# Table of maximum shift of a host atom, outward shift of the neighbours, density of states near the Fermi level and defect formation energy for nitrogen vacancies

Calculated here with PBE in VASP: maximum shift of a host atom, outward shift of the neighbours, density of states near the Fermi level and defect formation energy of 6 nitrogen vacancies, one row per crystal.

```
crystal,crystal structure,defect,max. shift of a host atom (Å),mean outward shift of neighbours (Å),DOS within 0.4 eV of the Fermi level (states/eV per atom),defect formation energy (eV)
Ga4AsPN2,P3m1,"N vacancy (site 2 of 2), cell of 31 atoms",0.646,-0.09,0.13,1.5
Hf2CN,P4/mmm,"N vacancy, cell of 31 atoms",0.082,0.08,0.23,3.6
TaNbN2,Pmma,"N vacancy (next to 2 Nb and 4 Ta), cell of 31 atoms",0.045,-0.01,0.27,2.6
HfTi4C2N3,Cm,"N vacancy (site 1 of 3), cell of 29 atoms",0.126,0.09,0.34,2.6
Hf3NbN4,Pm-3m,"N vacancy (next to 4 Hf and 2 Nb), cell of 31 atoms",0.092,-0.03,0.35,2.2
TaWN2,P3m1,"N vacancy (next to 3 Ta and 1 W), +0.8% biaxial strain in the (0001) plane, cell of 31 atoms",0.837,0.18,0.48,1.3
```

Looking down the defect formation energy column, the values run from 1.3 eV for the N vacancy in TaWN2 to 3.6 eV for the N vacancy in Hf2CN. As a rule, though with exceptions, the maximum shift of a host atom is smaller in crystals whose defect formation energy is higher. An exception is the N vacancy in Hf2CN against the N vacancy in TaNbN2. Its defect formation energy is higher (3.6 eV against 2.6 eV), yet its maximum shift of a host atom is larger (0.082 Å against 0.045 Å).

The defects are neutral, and their energies are for atoms exchanged with the pure elements.